Band gaps for a set of crystals that contain aluminium

For 9 crystals that contain aluminium, the band gaps were calculated with HSEsol, using the unnamed code, and are given below. All crystals were taken in structures that had already been relaxed with PBEsol. The mean atomic mass in the table was not a result of the calculations but followed from the formula. Some of these crystals exist only on paper, and calculations of this kind could not show whether all of them can be made.

| crystal | structure | mean atomic mass (u) | band gap (eV) |
|---|---|---|---|
| AlGaInAs3 | P3m1 | 73 | 1.0 |
| AlGaInSb3 | P3m1 | 96 | 0.5 |
| Al2InAsP2 | Cm | 51 | 2.1 |
| Sc3AlN4 | P-6m2 | 27 | 2.1 |
| AlGaInP3 | P3m1 | 51 | 1.9 |
| AlInP2 | Pmc2_1 | 51 | 2.1 |
| La2LuAlO6 | P4/mmm | 58 | 2.9 |
| Al4GaB7N12 | P3m1 | 18 | 4.0 |
| Al2InBi2As | Cm | 110 | 0.0 |

Of the crystals in the table, Al4GaB7N12 had the largest band gap, at 4.0 eV, and Al2InBi2As the smallest, at 0.0 eV. Where the band gap was larger, the mean atomic mass was usually lower. One counterexample was La2LuAlO6, whose band gap of 2.9 eV was larger than that of Al2InAsP2, at 2.1 eV. Its mean atomic mass, 58 u, was nevertheless higher than the 51 u found for Al2InAsP2. The band gap decreased at every step down the group in the series AlGaInP3 1.9 eV, AlGaInAs3 1.0 eV, AlGaInSb3 0.5 eV. Splitting the table into the 6 crystals that contain indium and the rest gave mean band gaps of 1.3 eV and 3.0 eV.